Below are r2SCAN results for 16 point defects in crystals that contain thorium. The calculations were run in the unnamed plane-wave code and give the distance to the site's neighbours, change in volume per atom and density of states near the Fermi level of each crystal.

```
crystal	crystal structure	defect	mean distance to neighbours (Å)	change in volume (%)	DOS within 0.4 eV of the Fermi level (states/eV per atom)
Th3Na	Cu3Au type	K-doped, cell of 32 atoms	3.625	1.052	1.37
Th8Cd3Cu	P422	Al-doped, cell of 24 atoms	2.759	-0.675	1.10
ThFe2	cubic Laves	25% Hf	3.059	-4.127	1.05
Th2Ga	I4/mcm	Si-doped, cell of 24 atoms	3.122	-0.197	0.97
ThAl2	cubic Laves	Ge-doped, cell of 24 atoms	2.887	-0.278	0.72
ThSi2	I4_1/amd	10% La	3.188	0.556	0.62
ThGaIr	P-62m	Ru-doped, cell of 27 atoms	2.921	-0.312	0.60
ThNi2Ge2	I4/mmm	Pb-doped, +0.75% biaxial strain in the (001) plane, cell of 25 atoms	2.678	1.846	0.57
ThCoSn	P-62m	In-doped, cell of 27 atoms	3.101	-0.028	0.46
ThIr3B2	P6/mmm	Pd-doped, cell of 36 atoms	2.294	0.161	0.35
ThOs2B2	Fddd	12.5% Ir	2.152	0.015	0.34
ThTiB4	Cmmm	Lu-doped, cell of 24 atoms	2.872	-2.454	0.33
ThB2C	R-3m	N-doped, cell of 24 atoms	1.464	-1.259	0.28
ThReB4	Cmmm	W-doped, cell of 24 atoms	2.441	0.545	0.28
ThAl4C4	I4/m	Zn-doped, cell of 27 atoms	2.125	0.480	0.25
ThWB4	Cmmm	Ta-doped, cell of 24 atoms	2.464	0.825	0.23
```

Change in volume per atom and density of states near the Fermi level show no clear relation in this table. Of all crystals listed, Pb-doped ThNi2Ge2 has the largest change in volume per atom (1.846 %). ThFe2 with 25% Hf has the smallest change in volume per atom (-4.127 %).